Below are 13 point defects in crystals that contain silicon with their maximum shift of a host atom, defect formation energy and outward shift of the neighbours. We computed them with SevenNet-0, using SevenNet.

```
crystal     crystal structure                                                                     defect  max. shift of a host atom (Å)  defect formation energy (eV)  mean outward shift of neighbours (Å)
SiCO4                  C222_1                                  O vacancy (site 2 of 2), cell of 23 atoms                          0.587                         4.296                                -0.228
Co3PdSi4                   R3          Pd-on-Si antisite (next to 6 Co, 1 Pd and 6 Si), cell of 32 atoms                          0.188                         0.708                                 0.032
Zr2SiGeO8                 I-4                          Ge-on-Zr antisite (site 2 of 2), cell of 24 atoms                          0.140                         7.868                                -0.052
SiGe5                    P3m1                          Si-on-Ge antisite (site 2 of 5), cell of 24 atoms                          0.042                        -0.005                                -0.039
CoNi3Si8                 Cmmm                                 Ni vacancy (site 1 of 2), cell of 23 atoms                          0.143                         2.043                                -0.084
Si7Sn                    P3m1                                 Si vacancy (site 3 of 7), cell of 31 atoms                          0.217                         2.386                                -0.172
FeSi                    P2_13                                        Si-on-Fe antisite, cell of 32 atoms                          0.163                        -0.092                                 0.027
Si2GeN4                    Pm                                  N vacancy (site 1 of 8), cell of 27 atoms                          0.410                         3.882                                -0.095
SiC3                    P-4m2  C-on-Si antisite, +1% biaxial strain in the (001) plane, cell of 32 atoms                          0.192                         0.919                                -0.188
Pd2PtIrSi4                 Pm                 Pd vacancy (next to 2 Pd, 2 Pt and 6 Si), cell of 31 atoms                          0.392                         1.382                                -0.075
Si5Ge3                     Cm                                 Ge vacancy (site 3 of 3), cell of 31 atoms                          2.135                         1.704                                -0.614
TiTaSi2                  R-3m                                               Ta vacancy, cell of 27 atoms                          0.542                         0.103                                -0.490
Co3NiSi4                   R3                 Si vacancy (next to 6 Co, 1 Ni and 6 Si), cell of 31 atoms                          0.117                         1.218                                -0.013
```

Across the table, the maximum shift of a host atom ranges from 0.042 Å for the Si-on-Ge antisite in SiGe5 to 2.135 Å for the Ge vacancy in Si5Ge3. A larger outward shift of the neighbours tends to go with a smaller maximum shift of a host atom. Compare the Pd-on-Si antisite in Co3PdSi4 and the Ge-on-Zr antisite in Zr2SiGeO8. The Pd-on-Si antisite in Co3PdSi4 has a larger outward shift of the neighbours (0.032 Å, against -0.052 Å for the Ge-on-Zr antisite in Zr2SiGeO8), but a larger maximum shift of a host atom (0.188 Å, against 0.140 Å). The same holds for the Si-on-Fe antisite in FeSi and the Si-on-Ge antisite in SiGe5. The Si-on-Fe antisite in FeSi has a larger outward shift of the neighbours than the Si-on-Ge antisite in SiGe5 (0.027 Å and -0.039 Å). Its maximum shift of a host atom, however, is larger (0.163 Å and 0.042 Å).